This page collects the calculated shear modulus, minimum optical phonon frequency, Poisson's ratio and longitudinal speed of sound of 9 crystals of three elements, obtained with r2SCAN+rVV10 in the unnamed plane-wave code.

| crystal | structure | shear modulus (GPa) | min. optical phonon at Γ (cm⁻¹) | Poisson's ratio | longitudinal speed of sound (km/s) |
|---|---|---|---|---|---|
| AgAu3O2 | R-3m | 6.57 | 52 | 0.46 | 2.862 |
| NaAgSe | P4/nmm | 20.13 | 53 | 0.30 | 3.577 |
| PbSeO3 | P2_1/m | 22.20 | 54 | 0.32 | 3.453 |
| Al4As3P | Amm2 | 46.23 | 78 | 0.26 | 6.465 |
| MgPbO3 | R3c | 74.21 | 134 | 0.27 | 5.520 |
| GaAlN2 | P3m1 | 121.86 | 190 | 0.25 | 8.799 |
| CaBe3O4 | I-42m | 64.61 | 263 | 0.32 | 8.827 |
| MgSiO3 | R3c | 158.19 | 283 | 0.24 | 10.701 |
| MgBe3O4 | I-42m | 106.53 | 352 | 0.27 | 10.539 |

Where the longitudinal speed of sound is higher, the minimum optical phonon frequency is usually higher too. One exception is NaAgSe compared with PbSeO3: a higher longitudinal speed of sound (3.577 km/s against 3.453 km/s), but a lower minimum optical phonon frequency (53 cm⁻¹ against 54 cm⁻¹). Mean minimum optical phonon frequency: 256 cm⁻¹ for the 3 crystals that contain magnesium, 115 cm⁻¹ for the others.